The table below lists the band gap and electron affinity of 12 films with (11-20) faces that contain selenium. I calculated all values with r2SCAN in VASP 6.6.1.

```
crystal            crystal structure    film  band gap (eV)  electron affinity (eV)
Ge2TeSe(11-20)                   R3m   4.1 Å            1.0                    4.03
CdHg2Te2Se(11-20)               P3m1   9.2 Å            1.2                    4.21
MnZn4Se5(11-20)                  R3m   8.2 Å            1.6                    3.86
ZnHgTeSe(11-20)                 P3m1   6.5 Å            1.7                    4.08
MgCdSe2(11-20)                  R-3m   3.9 Å            1.7                    3.92
Mg2Hg2SeS3(11-20)                R3m  10.5 Å            1.7                    4.35
ZnCdSeS(11-20)                   R3m  10.0 Å            2.0                    4.01
ZnCdSe2(11-20)                   R3m   6.2 Å            2.1                    3.83
Zn2CdSe3(11-20)                 P3m1   8.2 Å            2.1                    3.87
LaSeF(11-20)                P6_3/mmc   6.3 Å            2.3                    2.55
Ca3SeS2(11-20)                 P-6m2   4.0 Å            3.3                    2.21
MgBeSe2(11-20)                  P3m1   9.7 Å            3.6                    2.45
```

- The electron affinities range from 2.21 eV for Ca3SeS2(11-20) up to 4.35 eV for Mg2Hg2SeS3(11-20).
- Crystals with a larger electron affinity mostly turn out to have a smaller band gap.
- The tendency does not hold for Mg2Hg2SeS3(11-20) compared with Ge2TeSe(11-20). Although the electron affinity of Mg2Hg2SeS3(11-20) is larger (4.35 eV against 4.03 eV), its band gap, 1.7 eV, is larger than the 1.0 eV of Ge2TeSe(11-20).